Here we look at 15 crystals with the fcc structure. Their lattice parameter a, density and Poisson's ratio, as listed below, are results of calculations with PBE, performed in VASP.

```
crystal,a (Å),density (g/cm³),Poisson's ratio
Mn,3.495,8.5,0.3049
Co,3.519,9.0,0.2933
Rh,3.829,12.2,0.2514
Tc,3.868,11.2,0.2981
Ir,3.872,22.0,0.2397
Pd,3.941,11.5,0.3814
Pt,3.967,20.8,0.3959
Ti,4.109,4.6,0.3458
Au,4.156,18.2,0.4377
Hf,4.477,13.2,0.3039
Mg,4.515,1.8,0.3219
Sc,4.620,3.0,0.3077
Pm,5.167,7.0,0.2517
Ca,5.523,1.6,0.2928
Sr,6.031,2.7,0.2814
```

If we compare Poisson's ratio and density, no consistent pattern emerges in this set. A similar Poisson's ratio does not imply a similar density, as Hf (0.3039, 13.2 g/cm³) and Sc (0.3077, 3.0 g/cm³) show.